Using UPET 0.3.1 with PET-OMAD-S, I obtained the elastic constant C33, formation energy and shear modulus of 12 crystals that contain tantalum, listed in the table below.

| crystal | C33 (GPa) | formation energy (eV/atom) | shear modulus (GPa) |
|---|---|---|---|
| Ta3WSi4C8 (I-4m2) | 325 | 0.2102 | 70.5 |
| TaSiC2 (R3m) | 387 | 0.0649 | 88.6 |
| Ta8W (I4/mmm) | 223 | -0.0148 | 30.2 |
| TaNb5C6 (P-6m2) | 606 | -0.2541 | 114.2 |
| TaPd (P4/mmm) | 333 | -0.3151 | 91.1 |
| TaNbWC3 (P3m1) | 426 | -0.3777 | 134.6 |
| TiTaVC2 (R3m) | 372 | -0.6567 | 116.6 |
| HfTa3C4 (I4/mmm) | 638 | -0.7970 | 159.6 |
| TaNbMoP3 (P-6) | 399 | -0.9599 | 110.4 |
| TaNbN (P3m1) | 396 | -0.9675 | 88.7 |
| Zr2TaC2N (P3m1) | 396 | -1.1792 | 151.3 |
| Ti2TaC2N (P-3m1) | 462 | -1.2474 | 171.2 |

In this set, the formation energy is highest for Ta3WSi4C8 and lowest for Ti2TaC2N. There is a general tendency for the formation energy to be lower when the shear modulus is higher. This does not hold for TaNbWC3 and TaNbN. Although the shear modulus of TaNbWC3 is higher (134.6 GPa compared with 88.7 GPa), its formation energy of -0.3777 eV/atom is higher than the -0.9675 eV/atom of TaNbN. Another exception concerns TiTaVC2 and TaNbMoP3. Although the shear modulus of TiTaVC2 is higher (116.6 GPa compared with 110.4 GPa), its formation energy (-0.6567 eV/atom) is higher than that of TaNbMoP3 (-0.9599 eV/atom). For TaSiC2 and TaNbN I obtain nearly equal shear moduli (88.6 GPa and 88.7 GPa) but distinctly different formation energies, namely 0.0649 eV/atom and -0.9675 eV/atom. I find a mean formation energy of -1.1314 eV/atom for the 3 crystals that contain nitrogen, and -0.3445 eV/atom for the rest. Whether all of these crystals can be prepared is not something these calculations show. Several exist only as hypothetical structures.